Maximum atomic spin moment and maximum gap near the Fermi level of point defects in crystals that contain oxygen

The maximum atomic spin moment and maximum gap near the Fermi level reported here for 9 point defects in crystals that contain oxygen are calculated values. I obtained them with LDA, as implemented in CP2K 2026.2, and list them in the table. The crystal structures were relaxed beforehand with PBEsol.

```
crystal    crystal structure                                                               defect  max. spin moment of an atom (μB)  max. gap near the Fermi level (eV)
Al3GaO6                   Cm                                            P-doped, cell of 30 atoms                               0.6                                 2.3
ZrMnO3                   R-3                                     H interstitial, cell of 41 atoms                               4.7                                 0.8
LaCrO3                  R-3c                                           Ga-doped, cell of 40 atoms                               2.7                                 1.3
ZrTiPb2O6               P4mm                                            V-doped, cell of 40 atoms                               1.0                                 1.1
MgV2O6                  C2/m                                     H interstitial, cell of 28 atoms                               0.9                                 2.4
La2Ti2O7              Cmc2_1                                                              7.14% N                               0.8                                 1.4
MgZnO2                  R-3m                                         Zn vacancy, cell of 51 atoms                               0.1                                 2.7
AlPO4                    I-4  Al vacancy, −1% biaxial strain in the (001) plane, cell of 29 atoms                               0.6                                 4.6
La2O3                  P-3m1                                           Cd-doped, cell of 45 atoms                               0.2                                 3.5
```

Crystals with a larger maximum atomic spin moment tend to have a smaller maximum gap near the Fermi level, although the trend is not strict. I find a departure from this tendency in the Al vacancy in AlPO4 and the Zn vacancy in MgZnO2. The maximum atomic spin moment is 0.6 μB for the Al vacancy in AlPO4 and 0.1 μB for the Zn vacancy in MgZnO2, so it is larger for the Al vacancy in AlPO4, yet the maximum gap near the Fermi level of the Al vacancy in AlPO4, 4.6 eV, is larger than the 2.7 eV of the Zn vacancy in MgZnO2. Of the crystals in the table, the H interstitial in ZrMnO3 has the largest maximum atomic spin moment, 4.7 μB, and the Zn vacancy in MgZnO2 has the smallest, 0.1 μB.